## Density of states near the Fermi level and distance to the site's neighbours for point defects in crystals that contain silicon

For 9 point defects in crystals that contain silicon we ran rev-vdW-DF2 calculations in CP2K. The table shows the resulting density of states near the Fermi level and distance to the site's neighbours.

| crystal | crystal structure | defect | DOS within 0.4 eV of the Fermi level (states/eV per atom) | mean distance to neighbours (Å) |
|---|---|---|---|---|
| ZrHfTa2Si4 | Pmm2 | 12.5% Nb, +2% biaxial strain in the (001) plane | 0.47 | 2.8845 |
| ZrCo2Si2 | I4/mmm | Bi-doped, cell of 25 atoms | 0.61 | 3.0154 |
| NbSi2 | P6_222 | 16.7% V | 0.34 | 2.6736 |
| WSi2 | I4/mmm | Ce-doped, cell of 27 atoms | 0.32 | 2.7916 |
| SiGe2Sn | P3m1 | 25% Bi | 0.23 | 2.8472 |
| SiGe5Sn4 | R3m | 6.67% N | 0.22 | 2.2214 |
| PtSi | Pnma | 25% Ag | 0.31 | 2.7616 |
| TiTaSiGe | Pmm2 | 12.5% Al | 0.52 | 2.8330 |
| NiSi2 | I4/mmm | 12.5% Au, −0.75% biaxial strain in the (001) plane | 0.31 | 2.5129 |

Among these crystals, Bi-doped ZrCo2Si2 has the largest distance to the site's neighbours (3.0154 Å) and SiGe5Sn4 with 6.67% N the smallest (2.2214 Å). If you compare pairs of crystals, the one with the larger distance to the site's neighbours mostly also has the higher density of states near the Fermi level.

The tendency does not hold for SiGe2Sn with 25% Bi and NbSi2 with 16.7% V. The distance to the site's neighbours of SiGe2Sn with 25% Bi is 2.8472 Å and that of NbSi2 with 16.7% V is 2.6736 Å, but the density of states near the Fermi level of SiGe2Sn with 25% Bi (0.23 states/eV per atom) is lower than that of NbSi2 with 16.7% V (0.34 states/eV per atom). The distance to the site's neighbours of SiGe2Sn with 25% Bi (2.8472 Å) is very close to that of TiTaSiGe with 12.5% Al (2.8330 Å). Their density of states near the Fermi level, 0.23 states/eV per atom and 0.52 states/eV per atom, is clearly different.